Below are 12 crystals of space group R-3m with their maximum zone-centre phonon frequency without LO shift, formation energy, c-axis lattice thermal conductivity at 300 K and electronic permittivity, all computed at the PBEsol level using VASP.

```
crystal	max. phonon at Γ, no LO shift (cm⁻¹)	formation energy (eV/atom)	c-axis lattice thermal conductivity at 300 K (W/(m K))	electronic relative permittivity
B6P	1057.0	-0.2895	176.7	7.626
B6As	1017.9	-0.1671	111.7	7.751
Zr3Ge3N8	826.3	-0.7145	7.0	9.384
ScAl2GaN4	756.7	-1.2142	6.7	7.400
YSc2InN4	609.4	-1.4363	6.6	10.191
NaSbN2	571.5	-0.0106	5.0	5.957
LiInS2	309.8	-0.9331	1.1	6.867
NaInS2	284.1	-0.9096	1.7	6.010
Sr2PCl	243.3	-1.7011	1.1	5.587
Ca2AsBr	235.1	-1.6168	1.2	6.276
Ca2AsI	230.3	-1.4985	1.3	6.572
Sr2AsBr	157.5	-1.6427	1.1	6.097
```

On the whole, entries whose electronic permittivity is higher also show a higher c-axis lattice thermal conductivity at 300 K. Compare LiInS2 and NaSbN2: LiInS2 has the higher electronic permittivity, 6.867 against 5.957, yet its c-axis lattice thermal conductivity at 300 K of 1.1 W/(m K) is lower than the 5.0 W/(m K) found for NaSbN2. Likewise, the c-axis lattice thermal conductivity at 300 K of YSc2InN4 is lower than that of B6P (6.6 W/(m K) against 176.7 W/(m K)), even though YSc2InN4 has the higher electronic permittivity, 10.191 compared with 7.626.